We calculate the minimum optical phonon frequency and basal-plane phonon-limited electron mobility at 300 K of 6 crystals of space group P4_2/mnm. We use r2SCAN and run the calculations in VASP 6.6.1. The table below shows the results. For the mobility, the bands were fitted to HSE06 in VASP, and the electron–phonon couplings come from a GGA in Quantum ESPRESSO. No calculation gives the mean atomic mass. We take it from the formula.

```
crystal  mean atomic mass (u)  min. optical phonon at Γ (cm⁻¹)  basal-plane phonon-limited electron mobility at 300 K (cm²/(V s))
AlP                        29                               53                                                             416.70
MgO                        20                              128                                                             283.11
GaN                        42                               23                                                            1509.75
AlAs                       51                               23                                                             692.45
AlN                        20                              130                                                            1069.73
BeO                        13                              189                                                             404.57
```

As a rule, a higher mean atomic mass comes with a lower minimum optical phonon frequency. The rule is a tendency, not a law.